# Computed ionisation energy and minimum direct gap of selected films that contain silicon

This table reports calculated ionisation energy and minimum direct gap for 11 films that contain silicon. The calculations used HSE06@PBE in GPAW 26.7.0. The crystal structures had been relaxed beforehand with PBEsol.

```
crystal         crystal structure                              film  ionisation energy (eV)  minimum direct gap (eV)
SiSn(110)             zinc blende                  10.6 Å, H-capped                   4.800                     1.61
Si2GeN4(010)               P2_1/m                             6.0 Å                   7.054                     2.96
SiO2(001)                P4_12_12                             7.0 Å                   9.469                     5.52
Mg2Si(111)           antifluorite                            18.3 Å                   3.503                     1.67
Si2CN4(100)                  Aea2                            13.8 Å                   7.470                     5.17
HfSiC2(11-20)                P3m1                             8.3 Å                   4.420                     1.93
SiGe5(010)                   Imm2                  12.0 Å, H-capped                   4.699                     1.53
Si4F(111)                       –  13 Å, H-capped, F at the surface                   6.912                     2.23
Li2CdSiO4(100)               C2/m                             4.8 Å                   4.473                     3.55
ZrSiO4(100)                 I-4m2                             3.7 Å                   8.586                     5.83
ZnSiCS(11-20)                   –             8 Å, S at the surface                   5.366                     1.85
```

In most cases, the minimum direct gap is larger where the ionisation energy is higher. The tendency does not hold for SiSn(110) relative to HfSiC2(11-20): with 4.800 eV against 4.420 eV, SiSn(110) has the higher ionisation energy, but its minimum direct gap of 1.61 eV is smaller than that of HfSiC2(11-20), 1.93 eV. Another exception is found in ZnSiCS(11-20) relative to Li2CdSiO4(100): the ionisation energy is higher for ZnSiCS(11-20) (5.366 eV versus 4.473 eV), whereas the minimum direct gap is smaller for ZnSiCS(11-20) (1.85 eV versus 3.55 eV).